Using MACE 0.3.16 with MACE-MPA-0, we computed the density and volume per atom for a set of 19 crystals that contain strontium, listed in the table that follows. The mean atomic mass in the table is not a calculated result but follows directly from each formula.

| crystal | density (g/cm³) | mean atomic mass (u) | volume per atom (Å³) |
|---|---|---|---|
| SrCuSO (Pmmm) | 4.47 | 49.8 | 18.501 |
| SrTi2PbO6 (P4/mmm) | 6.51 | 48.7 | 12.402 |
| Sr3Ga2O6 (I4/mmm) | 5.33 | 45.3 | 14.112 |
| Sr2TiPbO6 (Amm2) | 6.03 | 52.6 | 14.484 |
| Sr2TaInO6 (Fm-3m) | 6.67 | 56.7 | 14.124 |
| SrTl2 (P6_3/mmc) | 8.54 | 165.5 | 32.163 |
| Sr2Cu3O5 (Cmmm) | 5.45 | 44.6 | 13.591 |
| SrCaTe2 (P4/mmm) | 4.48 | 95.7 | 35.502 |
| Sr2HfTiO6 (P4/mbm) | 6.32 | 49.8 | 13.067 |
| SrTiO3 (R-3c) | 4.98 | 36.7 | 12.248 |
| Sr3V2O8 (R-3m) | 4.28 | 37.9 | 14.704 |
| Sr3Ti2O7 (I4/mmm) | 4.90 | 39.2 | 13.280 |
| SrCe2PbO6 (R3) | 6.66 | 67.1 | 16.724 |
| SrInSn (Pnma) | 5.68 | 107.0 | 31.283 |
| Ba3SrHf4O12 (Im-3m) | 7.94 | 70.3 | 14.701 |
| BaSr3Hf4O12 (Im-3m) | 7.55 | 65.3 | 14.363 |
| SrTiSnPbO6 (P4mm) | 6.98 | 55.7 | 13.268 |
| SrLi2TaNbO7 (P4/nmm) | 5.43 | 40.6 | 12.411 |
| SrCaZrTiO6 (F-43m) | 4.55 | 36.3 | 13.246 |

At the top of the range, the volume per atom of SrCaTe2 is largest, at 35.502 Å³. At the bottom sits SrTiO3, with 12.248 Å³. There is a general tendency for a larger volume per atom to come with a higher mean atomic mass, with some exceptions. An exception to this trend shows up with SrTiSnPbO6 and Sr3V2O8. Although SrTiSnPbO6 has the higher mean atomic mass of the two (55.7 u against 37.9 u), its volume per atom is smaller, at 13.268 Å³ against 14.704 Å³. BaSr3Hf4O12 and SrCuSO break the pattern as well: BaSr3Hf4O12 has the higher mean atomic mass (65.3 u against 49.8 u), yet its volume per atom is smaller than that of SrCuSO (14.363 Å³ against 18.501 Å³). Splitting the table helps here: crystals that contain oxygen (16 of them) average 14.077 Å³ in volume per atom, the remaining ones 32.983 Å³.